The table lists 9 point defects in crystals that contain oxygen. For each, it gives the maximum gap near the Fermi level and maximum atomic spin moment. All values were calculated with DD-RSH-CAM in the unnamed plane-wave code. Before these calculations, the structures were relaxed. The method for that step was HSE06.

| crystal | crystal structure | defect | max. gap near the Fermi level (eV) | max. spin moment of an atom (μB) |
|---|---|---|---|---|
| MnNiHO3 | Cmc2_1 | Ag-doped, cell of 24 atoms | 2.83 | 3.57 |
| In2O3 | R-3c | 6.25% Cu | 3.97 | 1.37 |
| Nb2O5 | C2/c | Sc-doped, cell of 28 atoms | 3.42 | 0.87 |
| In2Si2O7 | C2/m | B-doped, cell of 44 atoms | 5.54 | 0.75 |
| NbInO4 | P2/c | P-doped, cell of 24 atoms | 2.83 | 0.50 |
| Ba2In2O5 | Ima2 | P-doped, cell of 36 atoms | 2.40 | 0.50 |
| ZrO2 | P2_1/c | Au-doped, cell of 24 atoms | 3.41 | 0.49 |
| TiO2 | I4_1/amd | Bi-doped, cell of 30 atoms | 2.15 | 0.17 |
| Li7TaO6 | R3 | Zn-doped, cell of 28 atoms | 4.26 | 0.11 |

In this set, the maximum gap near the Fermi level does not follow the maximum atomic spin moment in any clear way.